# Computed longitudinal speed of sound, Debye temperature and Poisson's ratio for a set of crystals that contain tantalum

The table contains 9 crystals that contain tantalum. For each crystal it shows the longitudinal speed of sound, Debye temperature and Poisson's ratio, calculated with MACE-MPA-0 in MACE.

```
crystal       structure  longitudinal speed of sound (km/s)  elastic Debye temperature (K)  Poisson's ratio
Ta3NbAl4O16        Immm                               7.290                            616             0.27
TaIr3        Cu3Au type                               5.751                            437             0.26
Hf3TaC4           Pm-3m                               6.821                            592             0.21
Ta3NbC5              Cm                               6.298                            527             0.24
TaNbN2              P-6                               6.603                            440             0.38
TiTa2SiC2         P-3m1                               5.156                            355             0.35
Rb2KTa3O9          P3m1                               4.650                            334             0.32
TaCo3Ru3Mo         P4mm                               5.879                            443             0.30
TiTa5Ru6           P2/m                               5.169                            346             0.33
```

Of all crystals in the table, Ta3NbAl4O16 has the highest Debye temperature and Rb2KTa3O9 the lowest. When the crystals are compared by longitudinal speed of sound, those with a higher longitudinal speed of sound mostly also have a higher Debye temperature. Compare TaNbN2 and Ta3NbC5. TaNbN2 has the higher longitudinal speed of sound, 6.603 km/s against 6.298 km/s. Its Debye temperature, however, is lower: 440 K against 527 K. Averaged over the 3 crystals that contain niobium, the Debye temperature is 528 K. Averaged over the rest, it is 418 K.

Whether each of these crystals can be made is not something this kind of calculation can tell. Some of them exist only on paper.